Calculations with SevenNet-l3i5 in SevenNet gave the formation energy, elastic constant C44 and minimum optical phonon frequency shown below for 10 crystals that contain oxygen.

```
crystal	structure	formation energy (eV/atom)	C44 (GPa)	min. optical phonon at Γ (cm⁻¹)
HfNbO4	I-4m2	-2.930	23	101.02
ZrNbO4	R-3m	-2.742	105	89.74
Nd2Ti2SeO5	P4/mmm	-2.726	10	-107.43
YAlIn2O6	R3	-2.350	66	133.74
AlInO3	R3c	-2.233	83	145.21
HfZn2GeO6	R3	-2.065	80	74.64
ScGaCu2O4	P-3m1	-1.832	25	53.06
RuBiO3	R3c	-0.934	55	80.13
LiAu3O2	R-3m	-0.471	8	-105.69
Cs2Zn3N2O	P6/mmm	-0.013	2	-130.95
```

Crystals with a higher minimum optical phonon frequency mostly have a higher elastic constant C44 as well. One exception is HfNbO4 against HfZn2GeO6: HfNbO4 has the higher minimum optical phonon frequency (101.02 cm⁻¹ against 74.64 cm⁻¹), yet its elastic constant C44 is lower (23 GPa against 80 GPa). Where the phonon table shows a negative frequency, read it as imaginary. Such a frequency shows that the structure is not stable in this form.